## Surface energy and mean nearest-neighbour distance across films with (0001) faces that contain gold

Below are the surface energy and mean nearest-neighbour distance of 6 films with (0001) faces that contain gold, all computed with PET-MAD-S 1.6 using UPET 0.3.1.

| crystal | crystal structure | film | surface energy (J/m²) | mean nearest-neighbour distance (Å) |
|---|---|---|---|---|
| Mg3Au(0001) | P6_3/mmc | 8.5 Å | 0.94 | 2.76 |
| Cu9Au2Pt(0001) | P-3m1 | 12.8 Å | 1.38 | 2.58 |
| Ag3Au2(0001) | R-3m | 11.8 Å | 1.02 | 2.92 |
| Ag3Au(0001) | P6_3/mmc | 9.4 Å | 0.90 | 2.90 |
| CuAu2(0001) | P-3m1 | 13.4 Å | 0.68 | 2.65 |
| LaAu3(0001) | P6_3/mmc | 4.7 Å | 0.99 | 2.95 |

Cu9Au2Pt(0001) has the highest surface energy in the table, 1.38 J/m², and CuAu2(0001) the lowest surface energy, 0.68 J/m². No clear trend connects mean nearest-neighbour distance with surface energy in this table.